**Calculated ionisation energy and mean nearest-neighbour distance for films that contain arsenic**

Listed here are 6 films that contain arsenic together with their ionisation energy and mean nearest-neighbour distance, each obtained from a PBEsol calculation in the unnamed code.

```
crystal	crystal structure	film	ionisation energy (eV)	mean nearest-neighbour distance (Å)
BaHfAs2(11-20)	R-3m	4.0 Å	3.92	2.742
GaIn4Sb3As2(010)	Cm	6.7 Å	4.72	2.643
AlGaInAs3(10-10)	–	7 Å, As at the surface	4.93	2.461
Al2InAs2P(100)	I-4m2	8.1 Å	5.19	2.431
In2BAs3(100)	Imm2	9.8 Å	4.85	2.252
AlAsN2O(010)	Cc	11.6 Å	6.40	1.731
```

At 6.40 eV, the ionisation energy of AlAsN2O(010) is the highest listed, whereas that of BaHfAs2(11-20), at 3.92 eV, is the lowest. Crystals with a larger mean nearest-neighbour distance tend to have a lower ionisation energy, though the trend is not strict. Among the crystals that break the pattern are AlGaInAs3(10-10) and In2BAs3(100), where a larger mean nearest-neighbour distance for AlGaInAs3(10-10) (2.461 Å against 2.252 Å) goes with a higher ionisation energy (4.93 eV against 4.85 eV). Averaged over the 3 crystals that contain aluminium, the ionisation energy is 5.51 eV, against 4.50 eV for the rest.